Maximum gap near the Fermi level and maximum atomic spin moment, point defects in crystals that contain oxygen

Maximum gap near the Fermi level and maximum atomic spin moment of 15 point defects in crystals that contain oxygen, from vdW-DF2 calculations in SIESTA. Before these calculations, all structures were relaxed with PBE.

```
crystal,crystal structure,defect,max. gap near the Fermi level (eV),max. spin moment of an atom (μB)
V2ZnO6,C2,"H interstitial, cell of 37 atoms",2.04,0.912
HfTiO4,Cm,4.17% N,1.68,0.715
TiSiO4,P2,"Sb-doped, cell of 36 atoms",2.08,0.333
Mg2ZnCdO4,P4mm,"Cu-doped, cell of 32 atoms",0.44,0.510
Si3GeO8,Cmmm,6.25% N,1.72,0.809
AlInCdO4,Imma,"Cu-doped, cell of 28 atoms",0.77,0.554
Li2NbSbO6,R-3,"Sb vacancy, cell of 39 atoms",1.43,0.972
Al2GaInO6,Cm,"Al vacancy (6-fold site), cell of 29 atoms",2.34,0.689
MgZn2CdO4,Amm2,25% Ag,0.46,0.302
BiFeO3,R3c,"La-doped, cell of 30 atoms",1.13,3.893
Y2SiGeO7,Cm,"N-doped, cell of 33 atoms",2.72,0.750
LaYNb2O8,C2,"H-doped, cell of 24 atoms",3.06,0.636
ZnCdO2,P3m1,"Cd vacancy, cell of 35 atoms",0.25,0.360
BaZrO3,cubic perovskite,"Fe-doped, cell of 40 atoms",0.90,3.341
NaMnO2,P2/c,"O interstitial, cell of 33 atoms",1.44,3.421
```

Maximum atomic spin moment is largest for La-doped BiFeO3 (3.893 μB) and smallest for MgZn2CdO4 with 25% Ag (0.302 μB). No clear link between maximum atomic spin moment and maximum gap near the Fermi level appears here.